## Calculated work function and density of states near the Fermi level of films with (100) faces

The table lists the work function and density of states near the Fermi level of 7 films with (100) faces, calculated with RPBE in PySCF. The crystal structures were relaxed beforehand with PBEsol.

```
crystal          crystal structure                    film  work function (eV)  DOS within 0.2 eV of the Fermi level (states/eV per atom)
Pt4Si2GeSn(100)                  –  7 Å, Sn at the surface                 4.6                                                       0.40
Pt2SiGe(100)                     –  7 Å, Ge at the surface                 4.6                                                       0.41
TaPt4Si2Ge(100)                  –  7 Å, Ta at the surface                 4.2                                                       0.42
GaMoAs(100)                   I4mm                   4.9 Å                 4.5                                                       0.54
In2WMoAs2(100)                C2/m                   9.3 Å                 4.0                                                       0.74
MoAs2(100)                  I4/mmm                   8.4 Å                 4.3                                                       0.77
TaMo2(100)                    Fmmm                   7.9 Å                 3.5                                                       1.10
```

Mean work function: 4.5 eV for the 3 crystals that contain germanium, 4.1 eV for the rest. Crystals with a larger work function mostly have a lower density of states near the Fermi level. GaMoAs(100) goes against this: its work function is larger than that of TaPt4Si2Ge(100) (4.5 eV against 4.2 eV), yet its density of states near the Fermi level is higher (0.54 states/eV per atom against 0.42 states/eV per atom).